### Band gap and density of crystals that contain sodium

The table lists the band gap and density of 14 crystals that contain sodium, calculated with r2SCAN in the unnamed code.

```
crystal                     band gap (eV)  density (g/cm³)
NaH (zinc blende)                    4.06              1.1
NaH (NiAs type)                      4.00              1.4
NaH (CsCl type)                      1.59              1.6
NaI (zinc blende)                    4.42              2.8
NaCdCl3 (cubic perovskite)           2.60              2.9
NaMgF3 (cubic perovskite)            7.07              2.9
Na2BrF (R-3m)                        3.80              3.2
K2NaRhF6 (Fm-3m)                     2.65              3.6
NaCu (CsCl type)                     0.00              3.8
Na2GaCd (P6_3/mmc)                   0.00              3.8
NaCdBr3 (cubic perovskite)           1.51              3.8
NaFe2P2 (P-3m1)                      0.00              4.2
NaTlS2 (P-4m2)                       1.08              4.3
NaRu3 (Cu3Au type)                   0.00              9.4
```

A larger band gap generally goes with a lower density in this set. NaMgF3 and NaH (NiAs type) depart from this tendency. NaMgF3 has the larger band gap (7.07 eV against 4.00 eV), yet its density (2.9 g/cm³) is higher than that of NaH (NiAs type) (1.4 g/cm³). Averaged over the 3 crystals that contain fluorine, the band gap is 4.51 eV. For the remaining crystals, the mean is 1.75 eV.